### Table: maximum zone-centre phonon frequency without LO shift, formation energy and elastic constant C11 of crystals of space group R-3m

For 12 crystals of space group R-3m, the maximum zone-centre phonon frequency without LO shift, formation energy and elastic constant C11 were calculated with PET-OMat-S using UPET, and the results are collected in the table below.

```
crystal     max. phonon at Γ, no LO shift (cm⁻¹)  formation energy (eV/atom)  C11 (GPa)
AlNi2PtIr4                                   408                       -0.06        392
GeSn5N8                                      710                        0.16        318
MnFe4Ni2                                     257                        0.10        261
Fe2CoNi                                      289                        0.02        256
GeSnN2                                       502                        0.49        247
Cu2SbBr                                      165                       -0.02         85
Li4InAuGe2                                   347                       -0.32         84
Li4InAgGe2                                   350                       -0.26         82
HfFe3                                        247                       -0.02         69
ScTlTe2                                      229                       -0.94         58
Sn6SbAs3                                     118                        0.16         45
Cs2Rb2PCl                                    176                       -0.79         18
```

The highest elastic constant C11 here is that of AlNi2PtIr4, 392 GPa, and the lowest is found for Cs2Rb2PCl, 18 GPa. Crystals with a higher maximum zone-centre phonon frequency without LO shift tend to have a higher elastic constant C11 as well, although the trend is not perfect. Li4InAgGe2 and MnFe4Ni2 go against this tendency. The maximum zone-centre phonon frequency without LO shift is higher for Li4InAgGe2 (350 cm⁻¹) than for MnFe4Ni2 (257 cm⁻¹), whereas the elastic constant C11 of Li4InAgGe2, 82 GPa, is lower than that of MnFe4Ni2, 261 GPa. Comparing HfFe3 with Cu2SbBr gives another counter-example: the maximum zone-centre phonon frequency without LO shift of HfFe3 is 247 cm⁻¹ and that of Cu2SbBr is 165 cm⁻¹, so HfFe3 has the higher maximum zone-centre phonon frequency without LO shift, but its elastic constant C11 is lower, at 69 GPa against 85 GPa. The 3 crystals that contain nickel have a mean elastic constant C11 of 303 GPa, compared with 112 GPa for the others.